The band gaps listed here for 9 crystals that contain gallium are calculated values (PBEsol, VASP 6.6.1). The mean atomic mass is taken from the formula, not computed.

```
crystal,mean atomic mass (u),band gap (eV)
GaSb (Imm2),95.7,0.02
GaSb (I-4m2),95.7,0.00
GaIn3As4 (Amm2),89.2,0.00
GaIn2As3 (I-4m2),87.4,0.00
GaCuSe2 (P1),72.8,0.13
AlGaInBAs4 (Cm),65.3,0.14
Ga2AsP (P6_3/mmc),61.3,0.00
GaN (C222_1),41.9,1.70
Al2GaN3 (Cm),27.6,3.27
```

Crystals that contain arsenic (4 in the table) average 0.04 eV in band gap, while the others average 1.02 eV. Sorting by mean atomic mass roughly reverses the order by band gap, with smaller band gaps mostly among crystals of higher mean atomic mass. Not every pair fits. Although the mean atomic mass of GaSb (Imm2) is higher than that of GaIn2As3 (95.7 u, 87.4 u), its band gap, 0.02 eV, is larger than the 0.00 eV of GaIn2As3.